Table of formation energy, volume per atom and density for crystals of four elements

We use VASP 6.6.1 to calculate, with r2SCAN+D3(BJ), the formation energy, volume per atom and density of 8 crystals of four elements. The table collects the results.

| crystal | formation energy (eV/atom) | volume per atom (Å³) | density (g/cm³) |
|---|---|---|---|
| BiSb3Te3S3 (Cm) | −0.27 | 29.2 | 5.982 |
| Bi6Te3SeS5 (Cm) | −0.34 | 29.2 | 7.105 |
| Sb4Te2SeS3 (Pm) | −0.25 | 28.3 | 5.387 |
| Bi3Sb3Se4S2 (P3m1) | −0.25 | 28.0 | 6.781 |
| TaReSn2S8 (P2/m) | −0.63 | 21.6 | 5.518 |
| Ti2ReWS8 (Pmm2) | −1.10 | 18.3 | 5.473 |
| TiSb2O6F2 (P-3m1) | −1.96 | 13.6 | 4.730 |
| ZnAg2SiH8 (P3m1) | 0.40 | 13.6 | 3.235 |

We find the highest formation energy for ZnAg2SiH8, at 0.40 eV/atom, and the lowest formation energy for TiSb2O6F2, at −1.96 eV/atom. We see no clear link between the volume per atom and the formation energy here.